### Formation energies for a set of crystals of three elements

This table covers 9 crystals of three elements. The columns give formation energies, calculated with PBEsol using Quantum ESPRESSO. The mean atomic mass comes directly from the formula, not from the calculations.

| crystal | mean atomic mass (u) | formation energy (eV/atom) |
|---|---|---|
| Fe2Se2S (C2) | 60.3 | -0.3984 |
| Ta5MoC6 (C2/m) | 89.4 | -0.5578 |
| Ag2Sn2C3 (R3m) | 69.9 | 1.1753 |
| TiZn2Ni (P4/mmm) | 59.3 | -0.2164 |
| Y2ZnSe4 (spinel) | 79.9 | -1.4961 |
| YAl8Co4 (I4/mmm) | 41.6 | -0.5147 |
| GeSn3Te4 (R3m) | 117.4 | -0.2277 |
| Ag2Au2Pt (P2/m) | 161.0 | -0.0429 |
| Ga5Sb3N2 (C2) | 74.2 | -0.0697 |

Between the formation energy and the mean atomic mass, this table shows no clear connection. Ag2Sn2C3 has the highest formation energy in the table, at 1.1753 eV/atom. Y2ZnSe4 has the lowest, at -1.4961 eV/atom.